Calculations with PBE+D3(BJ) in VASP 6.6.1 gave the density of states near the Fermi level and elastic constant C11 of the 9 crystals that contain niobium listed here. Mean atomic masses were taken from the composition given by each formula and were not part of the calculated results.

```json
[
  {"crystal": "NbTeSe (P6_3mc)", "mean atomic mass (u)": 100, "DOS within 0.2 eV of the Fermi level (states/eV per atom)": 1.00, "C11 (GPa)": 119.7},
  {"crystal": "NbWTeSe3 (P3m1)", "mean atomic mass (u)": 107, "DOS within 0.2 eV of the Fermi level (states/eV per atom)": 0.68, "C11 (GPa)": 120.2},
  {"crystal": "NbTeSe (P-3m1)", "mean atomic mass (u)": 100, "DOS within 0.2 eV of the Fermi level (states/eV per atom)": 1.00, "C11 (GPa)": 121.9},
  {"crystal": "Nb2TeS3 (P3m1)", "mean atomic mass (u)": 68, "DOS within 0.2 eV of the Fermi level (states/eV per atom)": 0.96, "C11 (GPa)": 139.1},
  {"crystal": "Nb2SeS3 (P3m1)", "mean atomic mass (u)": 60, "DOS within 0.2 eV of the Fermi level (states/eV per atom)": 0.88, "C11 (GPa)": 171.1},
  {"crystal": "NbS2 (CdI2 type)", "mean atomic mass (u)": 52, "DOS within 0.2 eV of the Fermi level (states/eV per atom)": 0.54, "C11 (GPa)": 176.6},
  {"crystal": "NbS2 (P6_3/mmc)", "mean atomic mass (u)": 52, "DOS within 0.2 eV of the Fermi level (states/eV per atom)": 0.86, "C11 (GPa)": 180.4},
  {"crystal": "NbS2 (R3m)", "mean atomic mass (u)": 52, "DOS within 0.2 eV of the Fermi level (states/eV per atom)": 0.86, "C11 (GPa)": 184.9},
  {"crystal": "NbWSe2S2 (P3m1)", "mean atomic mass (u)": 83, "DOS within 0.2 eV of the Fermi level (states/eV per atom)": 0.47, "C11 (GPa)": 192.3}
]
```

Crystals with a higher elastic constant C11 tended to have a lower mean atomic mass. Compared with NbS2 (CdI2 type), NbWSe2S2 had a higher elastic constant C11, 192.3 GPa against 176.6 GPa, but a higher mean atomic mass, 83 u against 52 u, contrary to the tendency. Of the crystals listed, NbWSe2S2 had the highest elastic constant C11, 192.3 GPa, and NbTeSe (P6_3mc) had the lowest elastic constant C11, 119.7 GPa.